### Table of density, mean nearest-neighbour distance and formation energy for crystals of three elements

We consider 17 crystals of three elements. Their density, mean nearest-neighbour distance and formation energy were computed in MACE at the MACE-MPA-0+D3(BJ) level and are listed below. The column for mean atomic mass is taken from the formula alone, not from the calculations.

\begin{tabular}{lrrrrr}
\hline
crystal & structure & density (g/cm³) & mean nearest-neighbour distance (Å) & mean atomic mass (u) & formation energy (eV/atom) \\
\hline
Ca2TeSe & R-3m & 4.224 & 3.013 & 71.7 & -1.9009 \\
SbSeBr & Pnma & 5.223 & 2.755 & 93.5 & -0.5957 \\
Cd5Te3Se2 & Cm & 5.655 & 2.710 & 110.3 & -0.4401 \\
CsLi2Cl3 & Cmcm & 2.661 & 2.521 & 42.2 & -2.0780 \\
Zn3CdSe4 & P-43m & 5.348 & 2.489 & 78.1 & -0.6509 \\
Hf3TiS8 & P-4m2 & 6.015 & 2.483 & 70.0 & -1.3663 \\
ZnHgS2 & P6\_3mc & 6.070 & 2.388 & 82.5 & -0.5047 \\
MgZn4S5 & R3m & 3.695 & 2.336 & 44.6 & -0.9882 \\
Ba2In2O5 & Ima2 & 6.190 & 2.230 & 64.9 & -2.2727 \\
Zn3Sn5O8 & P4mm & 5.679 & 2.144 & 57.4 & -1.3628 \\
CsAsO2 & Pbcm & 4.352 & 2.079 & 60.0 & -1.6827 \\
MgZnO2 & Pmc2\_1 & 4.224 & 1.971 & 30.4 & -2.2180 \\
HfGeO4 & P-42\_1m & 7.972 & 1.936 & 52.5 & -2.7540 \\
NbAlO4 & P-4m2 & 5.080 & 1.910 & 30.6 & -2.7608 \\
Si3SnO8 & Immm & 5.058 & 1.807 & 27.6 & -2.5428 \\
Hg2SiO4 & Fddd & 8.020 & 1.778 & 70.5 & -1.5370 \\
LiNO3 & R-3c & 2.300 & 1.448 & 13.8 & -1.2070 \\
\hline
\end{tabular}

- Crystals with a higher mean atomic mass tend to have a larger mean nearest-neighbour distance as well. The rule is not strict.
- Compare Hg2SiO4 and CsLi2Cl3. The mean atomic mass of Hg2SiO4 is higher, at 70.5 u against 42.2 u. Yet its mean nearest-neighbour distance is smaller: 1.778 Å against 2.521 Å.
- In mean atomic mass, Ca2TeSe and Hg2SiO4 are nearly alike, at 71.7 u and 70.5 u. In mean nearest-neighbour distance they differ clearly, at 3.013 Å and 1.778 Å.